A table of crystals of space group P3m1 with their elastic constant C13, elastic constant C33, elastic constant C44 and elastic constant C12

We start from a table of 14 crystals of space group P3m1. The columns give the elastic constant C13, elastic constant C33, elastic constant C44 and elastic constant C12, which were obtained from MACE-MPA-0 calculations run in MACE.

```
crystal,C13 (GPa),C33 (GPa),C44 (GPa),C12 (GPa)
LaEuO3,72,121.67,50.6,95.9
CoRh7Ru6,175,498.24,130.1,206.3
Al3Ga3AsP5,46,180.60,35.8,62.5
CoIrMo2,127,363.36,0.5,230.6
AlIn3N4,84,255.25,54.2,91.5
TiWC,152,487.15,85.8,182.2
Ge5Sn7,30,82.24,11.8,34.5
La2YSc3O9,101,160.25,72.3,153.9
InNi3CuAg,74,242.65,22.8,105.2
HfCo2Cu,85,206.83,27.1,109.2
HfTaNbC3,210,590.86,229.1,181.8
HfTa3Al2C2,113,285.95,117.5,127.3
Ti2WMoC2,156,460.64,46.7,182.5
CdCu2O3,84,172.79,8.4,94.5
```

If we sort by elastic constant C12, CoIrMo2 comes out on top with 230.6 GPa and Ge5Sn7 ends up last with 34.5 GPa. Now compare elastic constant C12 with elastic constant C13. On the whole, the crystals with a higher elastic constant C12 are also the ones whose elastic constant C13 is higher.

An exception appears with CoIrMo2 and HfTaNbC3. Although CoIrMo2 has the higher elastic constant C12 (230.6 GPa against 181.8 GPa), its elastic constant C13 of 127 GPa is lower than the 210 GPa of HfTaNbC3. Splitting the table helps here. The 3 crystals that contain cobalt average 182.0 GPa in elastic constant C12, while the rest average 119.3 GPa.